Here we compare 11 crystals with the bcc structure in terms of their volume per atom and density. The values were computed with revPBE, using the unnamed plane-wave code.

| crystal | volume per atom (Å³) | density (g/cm³) |
|---|---|---|
| V | 13.7 | 6.2 |
| Zn | 15.9 | 6.8 |
| Ta | 18.5 | 16.3 |
| Ag | 18.6 | 9.6 |
| Li | 21.1 | 0.5 |
| Zr | 23.4 | 6.5 |
| Mg | 23.6 | 1.7 |
| In | 28.8 | 6.6 |
| Lu | 30.6 | 9.5 |
| Tl | 33.1 | 10.3 |
| Ca | 44.0 | 1.5 |

The density spans a range from 0.5 g/cm³ for Li to 16.3 g/cm³ for Ta. The volume per atom does not follow the density in any recognisable way across this set. Recall that density is simply mass per volume. For a crystal this means the mean atomic mass, in u, divided by the volume per atom, in Å³, and the factor 1.6605 turns this into g/cm³. Volumes from revPBE tend to be slightly larger than measured values, so the densities come out slightly too low.